Below are the elastic constant C12 and minimum optical phonon frequency of 17 crystals that contain sulfur. All values come from calculations with SevenNet-l3i5 in SevenNet.

| crystal | C12 (GPa) | min. optical phonon at Γ (cm⁻¹) |
|---|---|---|
| ScVSi2S2 (P4mm) | 62 | 99.20 |
| Al2GaInS6 (R3) | 77 | 79.68 |
| Al2Cu3S6 (R3) | 32 | 71.22 |
| Li2NbSbS6 (R3) | 26 | 70.04 |
| Ni3SnPbS2 (R-3m) | 55 | 55.92 |
| Sr2Cu2SeSF2 (P4mm) | 30 | 54.85 |
| BaHgS2 (R-3m) | 19 | 49.65 |
| MgHgS2 (R3m) | 40 | 49.24 |
| Al3S2 (R32) | 99 | 48.55 |
| Sn4TeS7 (R3m) | 19 | 46.55 |
| ZnHgS2 (P3m1) | 46 | 43.07 |
| AlTlSeS (R3m) | 36 | 32.71 |
| Na2Mg2CS (P4mm) | -5 | 25.98 |
| CdHgTeS (P3m1) | 33 | 24.60 |
| MgHg3Se2S2 (R3m) | 35 | 21.49 |
| Cd5Te2Se2S (R3m) | 31 | 20.55 |
| SnPbSO2 (P4/mmm) | 84 | -153.82 |

Across this set, the minimum optical phonon frequency does not follow the elastic constant C12 in any clear way. The highest minimum optical phonon frequency in the table belongs to ScVSi2S2 (99.20 cm⁻¹), the lowest to SnPbSO2 (-153.82 cm⁻¹). Of the entries, 3 contain tin, and their mean minimum optical phonon frequency is -17.12 cm⁻¹, compared with 49.34 cm⁻¹ for the remaining crystals.

Negative entries in the phonon table stand for imaginary frequencies. Where one appears, the structure is not stable in the form considered. It remains open from calculations of this kind whether all these crystals can be made, since some exist only on paper.